The substitution energy and change in volume per atom of 12 lead-doped crystals were obtained from PBEsol calculations performed with GPAW 26.7.0 and are collected in the table.

\begin{tabular}{lrrrr}
\hline
crystal & crystal structure & defect & substitution energy (eV) & change in volume (\%) \\
\hline
HfSiO4 & I4\_1/amd & Pb-doped, cell of 36 atoms & 8.802 & 1.22 \\
LiCl & R-3m & Pb-doped, +1\% biaxial strain in the (111) plane, cell of 32 atoms & 5.175 & 6.39 \\
Al2AsP & R3m & Pb-doped, +0.5\% biaxial strain in the (0001) plane, cell of 28 atoms & 2.287 & 1.58 \\
LiAlS2 & P3m1 & Pb-doped, cell of 36 atoms & 2.037 & 3.17 \\
VCu3Se4 & P-43m & Pb-doped, cell of 32 atoms & 1.781 & 7.66 \\
Cu2ZnSnSe4 & I-42m & Pb-doped, cell of 32 atoms & 1.071 & 4.88 \\
GaIn3As4 & R3m & Pb-doped, cell of 32 atoms & 1.039 & 2.40 \\
Ga2Cu & P4/mmm & Pb-doped, cell of 24 atoms & 0.943 & 3.67 \\
CdTe & zinc blende & Pb-doped, cell of 32 atoms & 0.831 & 2.16 \\
YAl3 & Cu3Au type & Pb-doped, cell of 32 atoms & 0.689 & 1.77 \\
Li5AlAgSn & R3m & Pb-doped, cell of 32 atoms & 0.387 & 2.91 \\
Cs3Sb2Cl9 & P321 & Pb-doped, cell of 28 atoms & 0.262 & 0.15 \\
\hline
\end{tabular}

The substitution energy ranges from 0.262 eV for Pb-doped Cs3Sb2Cl9 to 8.802 eV for Pb-doped HfSiO4. No clear relation between the substitution energy and the change in volume per atom is apparent in this table. Neutral defects are considered, with energies referred to exchange of atoms with the pure elements.